This memo covers 12 films that contain titanium. For each one the table gives the surface energy and mean nearest-neighbour distance, calculated with MACE-MPA-0 in MACE.

| crystal | crystal structure | film | surface energy (J/m²) | mean nearest-neighbour distance (Å) |
|---|---|---|---|---|
| TiTa(010) | Cmmm | 9.3 Å | 1.8 | 2.72 |
| TiW4(100) | C2/m | 19.2 Å | 3.7 | 2.71 |
| TiSi(100) | Cmmm | 3.6 Å | 1.7 | 2.66 |
| TiRu(110) | CsCl type | 8.7 Å | 2.4 | 2.62 |
| TiCoSi(10-10) | P-62m | 10.3 Å | 2.7 | 2.41 |
| TiBeCo2(110) | Heusler | 5.9 Å | 2.3 | 2.36 |
| ZrTiNbN3(010) | Imm2 | 8.8 Å | 1.2 | 2.14 |
| ZrTi3VN5(110) | I4mm | 6.5 Å | 1.2 | 2.06 |
| TiWN2(11-20) | P-6m2 | 4.3 Å | 2.2 | 2.01 |
| HfTiO4(001) | P2/c | 7.6 Å | 1.1 | 1.96 |
| TiWO4(001) | P2/c | 7.3 Å | 1.0 | 1.91 |
| TiO2(001) | Pnma | 4.5 Å | 0.9 | 1.88 |

Sorting the table by mean nearest-neighbour distance puts most crystals in a similar order by surface energy, so a larger mean nearest-neighbour distance usually means a higher surface energy. Not every crystal fits. Compared with TiCoSi(10-10), TiTa(010) has a larger mean nearest-neighbour distance (2.72 Å versus 2.41 Å) but a lower surface energy (1.8 J/m² versus 2.7 J/m²). With values of 2.72 Å and 2.71 Å, TiTa(010) and TiW4(100) are almost equal in mean nearest-neighbour distance, yet their surface energy differs clearly: 1.8 J/m² against 3.7 J/m².